Effective electron mass, density, mean nearest-neighbour distance and band gap were calculated for 10 crystals that contain caesium with r2SCAN in VASP and are collected below.

| crystal | structure | electron mass (mₑ) | density (g/cm³) | mean nearest-neighbour distance (Å) | band gap (eV) |
|---|---|---|---|---|---|
| CsSnIBrCl | Pmmm | 0.089 | 4.003 | 3.14 | 0.493 |
| CsSnI3 | P4/mbm | 0.118 | 4.407 | 3.31 | 0.629 |
| Cs2Pb2I5Br | I4/mmm | 0.184 | 4.692 | 3.36 | 1.733 |
| CsPbICl2 | P4/mmm | 0.195 | 4.322 | 3.15 | 1.895 |
| CsRbSiI5Br | Imm2 | 0.332 | 4.319 | 2.92 | 0.573 |
| CsKF2 | P4/mmm | 0.488 | 3.676 | 2.87 | 5.718 |
| Cs2K3AgTeO2 | P-4m2 | 0.566 | 3.505 | 2.66 | 1.451 |
| CsS | P-62m | 0.596 | 3.401 | 2.80 | 1.878 |
| Cs4ZnHgCl8 | Pm | 0.918 | 3.647 | 2.70 | 3.534 |
| CsRb2KZr2F12 | P3m1 | 4.375 | 3.978 | 2.21 | 7.509 |

- Cs2Pb2I5Br has the highest density in the table, 4.692 g/cm³. CsS has the lowest, 3.401 g/cm³.
- Where the density is higher, the mean nearest-neighbour distance is mostly larger too.
- Exception: CsRb2KZr2F12 has the higher density (3.978 g/cm³ vs 3.401 g/cm³ for CsS), but its mean nearest-neighbour distance is smaller (2.21 Å vs 2.80 Å).
- The 5 crystals that contain iodine average 4.349 g/cm³ in density. The others average 3.641 g/cm³.